For 16 point defects in crystals that contain aluminium, the table lists maximum gap near the Fermi level, distance to the site's neighbours and change in volume per atom. These are calculated values, obtained with PBE in the unnamed plane-wave code.

```
crystal      crystal structure                      defect  max. gap near the Fermi level (eV)  mean distance to neighbours (Å)  change in volume (%)
Al2GaInSb4               P-4m2                    12.5% Ge                                0.20                            2.598                 -2.58
Al5Sb2As2P                  Cm  Sn-doped, cell of 30 atoms                                0.45                            2.659                  0.03
Al2Ga5As6P                 R3m  Si-doped, cell of 42 atoms                                0.53                            2.431                  0.40
AlInP2                     R3m                    12.5% Te                                0.65                            2.746                  5.43
Al5BiSb4                 I-4m2  Te-doped, cell of 50 atoms                                0.86                            2.791                  0.58
AlGaIn2N4                  I-4  Si-doped, cell of 32 atoms                                0.94                            1.796                 -0.79
ZnAlInSe4                  I-4  As-doped, cell of 35 atoms                                1.04                            2.520                 -0.20
Al2InN3                   P3m1                    11.1% Sn                                1.08                            2.079                  0.29
Al2Ga2AsP3                  Cm  Si-doped, cell of 32 atoms                                1.14                            2.412                 -0.10
Al2O3                     C2/m                      25% Ge                                1.60                            1.919                  6.68
ScAlO3                     R32   P-doped, cell of 40 atoms                                1.74                            2.346                  5.20
YSc2Al2InN6                 P1                     8.33% C                                1.80                            2.162                  0.76
AlInO3                P6_3/mmc  Si-doped, cell of 30 atoms                                1.91                            1.782                  0.77
Al2GaN3                     Cm  Hg-doped, cell of 36 atoms                                2.23                            2.222                  2.39
AlN                zinc blende  Sc-doped, cell of 54 atoms                                3.30                            2.046                  1.29
Al3GaO6                     Cm  Zn-doped, cell of 40 atoms                                3.70                            2.090                  0.59
```

Broadly, the larger the maximum gap near the Fermi level, the smaller the distance to the site's neighbours, though the rule is not strict. The trend breaks down for Hg-doped Al2GaN3 and Si-doped AlGaIn2N4. Although Hg-doped Al2GaN3 has the larger maximum gap near the Fermi level of the two (2.23 eV and 0.94 eV), its distance to the site's neighbours is larger than that of Si-doped AlGaIn2N4 (2.222 Å and 1.796 Å). Split the table into the 3 crystals that contain antimony and the rest, and the mean distance to the site's neighbours is 2.683 Å in the first group and 2.196 Å in the second. Of all the crystals here, Te-doped Al5BiSb4 has the largest distance to the site's neighbours (2.791 Å) and Si-doped AlInO3 the smallest (1.782 Å).